For 15 crystals that contain tellurium we ran PET-MAD-S 1.6+D3(BJ) calculations in UPET. The table shows the resulting Debye temperature, mean nearest-neighbour distance and Young's modulus. Unlike the other columns, the mean atomic mass is taken from the formula and not from the calculations.

```
crystal	structure	elastic Debye temperature (K)	mean nearest-neighbour distance (Å)	Young's modulus (GPa)	mean atomic mass (u)
Mg2TeS	P3m1	264.7	2.53	48.0	52
Al2Cu2TeSeS2	P1	313.5	2.34	79.4	56
Mg3Te2S	I-4m2	235.7	2.63	43.0	60
Mg5Te4S	I-4m2	211.4	2.69	37.8	66
MgTe	rock salt	287.8	2.95	79.5	76
Ga6Cu2AsP3Te4	Fmm2	296.5	2.44	89.9	76
Mg2ZnCdTe4	P-4m2	188.0	2.73	40.6	92
Cd4Hg2TeS5	P3m1	169.9	2.55	37.4	95
ZnTe	P6_222	251.0	2.67	79.2	96
Mg2HgTe2Se	Imm2	168.4	2.70	35.1	97
Cd4TeSe3	P-43m	171.2	2.67	38.7	102
MgZnCd2Te4	I-4	178.9	2.70	41.1	103
Cd2Cu3AgGe2Te8	C2	187.4	2.61	48.0	106
Cd2TeSe	R3m	166.4	2.69	38.0	108
ZnCd2Te3	Cm	174.6	2.71	42.7	112
```

The Young's modulus ranges from 35.1 GPa for Mg2HgTe2Se up to 89.9 GPa for Ga6Cu2AsP3Te4. On the whole, a higher Debye temperature goes with a higher Young's modulus in this table. Expect some exceptions. Compare Mg5Te4S with ZnCd2Te3: Mg5Te4S has a higher Debye temperature (211.4 K versus 174.6 K), and still its Young's modulus of 37.8 GPa is lower than the 42.7 GPa of ZnCd2Te3.